For 13 crystals of space group Fmmm that contain molybdenum, the density, formation energy and mean nearest-neighbour distance given below were obtained from PET-OMat-S calculations carried out in UPET 0.3.1.

| crystal | density (g/cm³) | formation energy (eV/atom) | mean nearest-neighbour distance (Å) |
|---|---|---|---|
| W5Mo2 | 16.41 | −0.0047 | 2.749 |
| W2Mo | 15.99 | −0.0051 | 2.748 |
| W3Mo2 | 15.41 | −0.0023 | 2.744 |
| W4Mo3 | 15.16 | −0.0067 | 2.747 |
| Ta2WMo2 | 14.60 | −0.0753 | 2.742 |
| W2Mo3 | 13.65 | −0.0020 | 2.740 |
| ReMo2 | 13.46 | 0.0657 | 2.719 |
| TaMo2 | 12.49 | −0.0827 | 2.726 |
| TaMo4 | 11.56 | −0.0512 | 2.726 |
| AgMo4 | 10.12 | 0.1945 | 2.707 |
| W2MoSi6 | 8.55 | −0.3843 | 2.608 |
| TiMo2 | 8.34 | −0.0724 | 2.694 |
| FeMoB | 8.32 | −0.1841 | 2.280 |

Among these crystals, W5Mo2 has the highest density (16.41 g/cm³) and FeMoB the lowest density (8.32 g/cm³). A higher density is, for most entries, accompanied by a larger mean nearest-neighbour distance. One exception concerns ReMo2 and TaMo4. The density is higher for ReMo2 (13.46 g/cm³) than for TaMo4 (11.56 g/cm³), whereas the mean nearest-neighbour distance is smaller for ReMo2 (2.719 Å) than for TaMo4 (2.726 Å). The mean density is 14.25 g/cm³ for the 7 crystals that contain tungsten and 10.71 g/cm³ for all other crystals in the table.